### Calculated bulk modulus, Young's modulus and mean nearest-neighbour distance of crystals of 5 elements

Here you'll find 16 crystals of 5 elements. For each, the bulk modulus, Young's modulus and mean nearest-neighbour distance were calculated with MACE-MPA-0 in MACE.

| crystal | bulk modulus (GPa) | Young's modulus (GPa) | mean nearest-neighbour distance (Å) |
|---|---|---|---|
| SrLi8CdB4O12 (P2/m) | 73 | 81 | 1.66 |
| Zr2HfTiSi4O16 (C2) | 209 | 232 | 1.74 |
| Hf3Si2GeSn2O16 (Pmm2) | 205 | 263 | 1.90 |
| LuYSc2Ta4O16 (C2) | 159 | 161 | 1.96 |
| LuYTaNbO8 (P2) | 126 | 150 | 1.99 |
| AlGaIn3As3N2 (Cm) | 72 | 72 | 2.21 |
| KBaNbSnO6 (F-43m) | 138 | 220 | 2.21 |
| Zr5TiV2C4N4 (P2/m) | 264 | 381 | 2.21 |
| Ba4ZrHfPb2O12 (I4/mmm) | 123 | 172 | 2.29 |
| HfTi2Co3SiGe2 (Pm) | 178 | 198 | 2.45 |
| HfTa2NbGa2Co6 (P3m1) | 177 | 167 | 2.50 |
| Fe2Co6Ni6PdPt (I4mm) | 195 | 246 | 2.51 |
| Ga2In2SbAsP2 (Pmm2) | 58 | 69 | 2.51 |
| La4MnFeRu2Si4 (I-42m) | 45 | 71 | 2.62 |
| Mg2ZnCd3Te2Se4 (Cm) | 41 | 43 | 2.63 |
| YMn6SiGe2Sn3 (P-6m2) | 97 | 173 | 2.64 |

The bulk modulus and the Young's modulus mostly move together, so a higher bulk modulus usually means a higher Young's modulus. Compare LuYSc2Ta4O16 with YMn6SiGe2Sn3. Although the bulk modulus of LuYSc2Ta4O16 is higher (159 GPa against 97 GPa), its Young's modulus is lower, at 161 GPa against 173 GPa. Among these, Zr5TiV2C4N4 has the highest Young's modulus (381 GPa) and Mg2ZnCd3Te2Se4 has the lowest Young's modulus (43 GPa). The mean Young's modulus is 270 GPa across the 3 crystals that contain titanium, compared with 145 GPa across the others.